The following 6 films that contain potassium were calculated with r2SCAN in the unnamed code. The table gives their electron affinity, ionisation energy and minimum direct gap. The calculations use geometries relaxed earlier with PBE.

| crystal | crystal structure | film | electron affinity (eV) | ionisation energy (eV) | minimum direct gap (eV) |
|---|---|---|---|---|---|
| KBrO3(11-20) | R3m | 15.1 Å | 2.134 | 6.69 | 4.558 |
| KSbO3(11-20) | R-3 | 5.5 Å | 3.474 | 6.43 | 2.958 |
| K6Au6Ge3Se8S4(010) | – | 10 Å, S at the surface | 3.506 | 5.34 | 1.864 |
| K2Au2GeSe4(010) | Fddd | 10.5 Å | 3.594 | 5.33 | 1.814 |
| KSbSe2(001) | P2/c | 6.3 Å | 3.741 | 5.06 | 1.319 |
| K2NaAlAs2(010) | Ibam | 7.6 Å | 0.973 | 2.01 | 1.311 |

At 4.558 eV, the minimum direct gap of KBrO3(11-20) is the largest in the set. The minimum direct gap of K2NaAlAs2(010), 1.311 eV, is the smallest. The order of the crystals is identical whether they are sorted by minimum direct gap or by ionisation energy. With minimum direct gap values of 1.319 eV and 1.311 eV, KSbSe2(001) and K2NaAlAs2(010) are close in minimum direct gap. Their ionisation energy values, 5.06 eV and 2.01 eV, are not. Splitting the table, the 3 crystals that contain selenium give a mean minimum direct gap of 1.666 eV and the others a mean of 2.942 eV.